**Computed values for crystals that contain oxygen: density and mean nearest-neighbour distance**

The following table contains the density and mean nearest-neighbour distance of 11 crystals that contain oxygen. None of the values are measured. They were obtained from calculations with CHGNet 0.3.0+D3(BJ) in the chgnet package.

| crystal | structure | density (g/cm³) | mean nearest-neighbour distance (Å) |
|---|---|---|---|
| GdOF | R-3m | 7.64 | 2.361 |
| Ba2TiPbO6 | Fm-3m | 7.23 | 2.187 |
| Ce2SnO6 | P-3m1 | 7.21 | 2.248 |
| Zr2HfTiO8 | I-4 | 6.69 | 1.981 |
| Ga2O3 | R-3c | 6.32 | 1.939 |
| LaOF | R-3m | 6.08 | 2.467 |
| CaAl2SnO6 | R32 | 5.07 | 1.945 |
| Nb2O5 | P2_1/m | 5.05 | 1.869 |
| Ca2ScPO6 | I4/m | 3.95 | 1.909 |
| GeO2 | Fd-3m | 2.76 | 1.723 |
| H2O | I4_1/amd | 1.59 | 0.990 |

Of all the entries, H2O shows the lowest density and GdOF the highest, with values of 1.59 g/cm³ and 7.64 g/cm³ respectively. The mean nearest-neighbour distance and the density tend to rise together: most crystals with a larger mean nearest-neighbour distance also have a higher density. Not every pair follows this rule. With 2.467 Å against 2.187 Å, LaOF has a larger mean nearest-neighbour distance than Ba2TiPbO6, but its density is lower: 6.08 g/cm³ compared with 7.23 g/cm³.